### Calculated distance to the site's neighbours and change in volume per atom of silicon-doped crystals that contain antimony

This table summarises the distance to the site's neighbours and change in volume per atom of 7 silicon-doped crystals that contain antimony. Each value comes from a MACE-MPA-0 calculation run in MACE 0.3.16.

| crystal | crystal structure | defect | mean distance to neighbours (Å) | change in volume (%) |
|---|---|---|---|---|
| AlIn2SbAs2 | P3m1 | Si-doped, −1.6% biaxial strain in the (0001) plane, cell of 24 atoms | 2.5324 | -1.272 |
| Al2SbP | R3m | Si-doped, cell of 28 atoms | 2.4179 | -1.764 |
| InSb | wurtzite | Si-doped, cell of 36 atoms | 2.6378 | -1.264 |
| GaInSbAs | Pmm2 | Si-doped, cell of 32 atoms | 2.5486 | -0.278 |
| Al5Sb4As | R3m | Si-doped, cell of 40 atoms | 2.4628 | -1.163 |
| CrSb2 | Pnnm | Si-doped, cell of 24 atoms | 2.6167 | -1.903 |
| OsSb2 | Pnnm | Si-doped, cell of 24 atoms | 2.7885 | -1.491 |

No clear trend links the change in volume per atom to the distance to the site's neighbours across this set.